Calculated values of volume per atom and density for crystals of space group Cm that contain oxygen

I ran vdW-DF calculations in SIESTA for 6 crystals of space group Cm that contain oxygen, and the table gives the volume per atom and density that came out of them. I did not calculate the mean atomic mass. It comes directly from the chemical formula. Whether all of these crystals can be made is not something these calculations reveal, and some exist only on paper.

```
crystal    volume per atom (Å³)  mean atomic mass (u)  density (g/cm³)
Ta3NbO10                   14.4                 56.84             6.56
Fe2BiSbO6                  14.6                 53.84             6.12
Mn2BiSbO6                  13.4                 53.66             6.63
Ti2BiSbO6                  14.3                 52.25             6.06
CaVAsO6                    15.0                 29.10             3.21
KPH2SO3                    15.0                 19.02             2.10
```

I find the highest density for Mn2BiSbO6, 6.63 g/cm³, and the lowest for KPH2SO3, 2.10 g/cm³. Crystals with a higher mean atomic mass mostly have a higher density as well.

Compare Ta3NbO10 with Mn2BiSbO6. Although Ta3NbO10 has the higher mean atomic mass, 56.84 u against 53.66 u, its density of 6.56 g/cm³ is lower than that of Mn2BiSbO6, 6.63 g/cm³. The density follows from two numbers: the mean atomic mass in u and the volume per atom in Å³. Their ratio, times 1.6605, is the density in g/cm³.